Below you'll find 8 point defects in crystals that contain tungsten with their change in volume per atom and density of states near the Fermi level. These are calculated values. The method was PBE, run in Quantum ESPRESSO.

| crystal | crystal structure | defect | change in volume (%) | DOS within 0.4 eV of the Fermi level (states/eV per atom) |
|---|---|---|---|---|
| RuWN | P4/nmm | 25% C | 1.06 | 0.66 |
| AlOs2W | Heusler | Si-doped, cell of 32 atoms | -0.08 | 0.59 |
| WMoN2 | P3m1 | F-doped, cell of 32 atoms | 1.97 | 0.43 |
| NbV2WSi8 | Pmmm | Ti-doped, cell of 24 atoms | 1.27 | 0.35 |
| WMoB4 | P-6m2 | 16.7% V | -0.81 | 0.29 |
| Al5CuWMo | P4/mmm | Nb-doped, cell of 32 atoms | 0.77 | 0.21 |
| WC | WC type | B-doped, −3% biaxial strain in the (0001) plane, cell of 36 atoms | 0.31 | 0.19 |
| W3MoSi8 | P2/m | As-doped, cell of 24 atoms | 1.10 | 0.18 |

The density of states near the Fermi level ranges from 0.18 states/eV per atom for As-doped W3MoSi8 to 0.66 states/eV per atom for RuWN with 25% C. I see no clear relation between change in volume per atom and density of states near the Fermi level in this table. Split the table by whether the crystals contain molybdenum. The 4 that do average 0.28 states/eV per atom in density of states near the Fermi level, the others 0.45 states/eV per atom.